For this exercise, the band gap, surface energy and ionisation energy of 15 films with (110) faces were calculated with PBEsol, using VASP 6.6.1, and collected in the table below.

| crystal | crystal structure | film | band gap (eV) | surface energy (J/m²) | ionisation energy (eV) |
|---|---|---|---|---|---|
| Y2Sc2InN5(110) | I4mm | 9.4 Å | 0.84 | 1.0 | 3.46 |
| PbSnS2(110) | P4/mmm | 11.7 Å | 0.95 | 0.2 | 4.24 |
| GaAlN2(110) | P4/mmm | 8.3 Å | 0.96 | 1.2 | 4.40 |
| YbH2(110) | Pnma | 5.9 Å | 2.65 | 1.0 | 4.44 |
| MgVO3(110) | Cmcm | 4.7 Å | 1.15 | 1.2 | 4.65 |
| GaInP2(110) | Pmn2_1 | 10.7 Å | 1.17 | 1.0 | 4.71 |
| RbI(110) | CsCl type | 12.3 Å | 3.19 | 0.1 | 4.97 |
| Ga2AsP(110) | I-42d | 13.7 Å | 0.74 | 0.8 | 5.09 |
| Ga2InAs3(110) | Cmc2_1 | 8.0 Å | 1.30 | 0.5 | 5.13 |
| Sb2AsS2(110) | C2/m | 7.3 Å | 1.00 | 0.4 | 5.23 |
| LiAgCl2(110) | P4/mmm | 5.3 Å | 1.66 | 0.1 | 5.41 |
| MgCdTe2(110) | I-42d | 11.4 Å | 1.87 | 0.3 | 5.56 |
| ZnS(110) | zinc blende | 3.8 Å | 2.84 | 0.4 | 6.07 |
| PbCl2(110) | fluorite | 7.3 Å | 3.02 | 0.2 | 6.42 |
| SrF2(110) | fluorite | 14.3 Å | 5.63 | 0.6 | 6.49 |

Crystals with a larger band gap mostly had a higher ionisation energy as well, though the tendency was not strict. This did not hold for YbH2(110) and Sb2AsS2(110). Although the band gap was larger for YbH2(110) (2.65 eV) than for Sb2AsS2(110) (1.00 eV), the ionisation energy of YbH2(110) (4.44 eV) was lower than that of Sb2AsS2(110) (5.23 eV).

At one end of the range stood SrF2(110), with an ionisation energy of 6.49 eV, the highest ionisation energy in the table. At the other end stood Y2Sc2InN5(110), with 3.46 eV. For the 3 entries that contain indium, the mean ionisation energy came to 4.43 eV, whereas the other entries gave 5.25 eV.